Table of effective hole mass, effective electron mass and density for crystals that contain sulfur

Unnamed-code calculations with PBE gave the effective hole mass, effective electron mass and density of the 12 crystals that contain sulfur tabulated below.

```
crystal        structure  hole mass (mₑ)  electron mass (mₑ)  density (g/cm³)
BiHS              P4/nmm           0.491                 0.2            7.801
NbAu3Se2S2          Cmm2           0.480                 0.2            6.824
AuBiS2             P-6m2           0.486                 0.4            6.769
InAuS3              C2/c           1.917                 0.6            5.878
Sb4Te4SeS             Pm           0.184                 0.2            5.581
Zn2Cd3Se2S3           Cm           0.267                 0.1            4.814
MgZn3Cd2Se3S3       P31m           0.366                 0.1            4.443
ZnBe3TeSe2S           Cm           0.357                 0.3            4.397
LiCuS              P-42m           0.376                 0.1            3.894
LiCuS           P6_3/mmc           0.286                 0.2            3.744
Mg4ZnHgSe2S4          Cm           0.574                 0.2            3.689
Na4SiGeS4O2           Cm           1.854                 0.4            2.300
```

No clear link between density and effective electron mass appears here. The density ranges from 2.300 g/cm³ for Na4SiGeS4O2 to 7.801 g/cm³ for BiHS. Crystals that contain gold (3 in the table) average 6.490 g/cm³ in density, the remaining ones 4.518 g/cm³. Compared with measurement, PBE usually gives slightly larger volumes and hence slightly lower densities.